### Maximum atomic spin moment, formation energy and volume per atom across a set of crystals of three elements

In the following table, 18 crystals of three elements are compared by their maximum atomic spin moment, formation energy and volume per atom. These values come from calculations with PBE+U in VASP 6.6.1. It should be said that the mean atomic mass is taken from the formula and not from the calculations.

| crystal | structure | mean atomic mass (u) | max. spin moment of an atom (μB) | formation energy (eV/atom) | volume per atom (Å³) |
|---|---|---|---|---|---|
| KCr2O4 | Pnma | 29.6 | 2.9 | −2.096 | 11.4 |
| GdIr3B4 | P6_3/m | 97.1 | 6.9 | −0.453 | 11.6 |
| LiCr2F7 | C2/c | 24.4 | 2.9 | −3.076 | 11.7 |
| Cr2Sb2O7 | Fd-3m | 41.8 | 3.8 | −1.867 | 12.3 |
| RbMn3F12 | I4/m | 29.9 | 4.6 | −2.264 | 12.5 |
| Eu2Co12Si7 | P-6 | 57.5 | 6.6 | −0.434 | 12.9 |
| K2Mn4O7 | P-31m | 31.5 | 4.5 | −1.930 | 13.1 |
| CaV4O9 | P4/n | 27.7 | 1.1 | −2.644 | 13.2 |
| Fe5AgF12 | Cmmm | 34.2 | 4.1 | −2.421 | 13.3 |
| Al2CoF9 | Cmcm | 23.7 | 3.3 | −3.308 | 13.4 |
| Sr5Cr5O14 | P-3m1 | 38.4 | 2.9 | −2.640 | 13.6 |
| Na5CoF8 | R-3m | 23.3 | 3.3 | −2.764 | 14.8 |
| CoAg4O3 | Cc | 67.3 | 2.6 | −0.421 | 15.1 |
| Eu4Zn12Pd | Im-3m | 88.2 | 6.8 | −0.189 | 21.0 |
| EuZn3Si3 | P6_3/mmc | 61.8 | 6.7 | 0.086 | 21.1 |
| GdMg9Pb4 | I4/mcm | 86.1 | 7.1 | 0.008 | 26.3 |
| Eu3Y2Bi3 | P6_3/mcm | 157.6 | 6.8 | −0.767 | 33.5 |
| Eu4PdSn | F-43m | 138.8 | 6.8 | −0.467 | 33.7 |

As a rough trend, the mean atomic mass is higher for crystals whose maximum atomic spin moment is larger. RbMn3F12 and CoAg4O3 go against this tendency. RbMn3F12 has the larger maximum atomic spin moment of the two (4.6 μB against 2.6 μB), but its mean atomic mass (29.9 u) is lower than that of CoAg4O3 (67.3 u). The mean maximum atomic spin moment is 6.7 μB for the 5 crystals that contain europium and 3.8 μB for the others.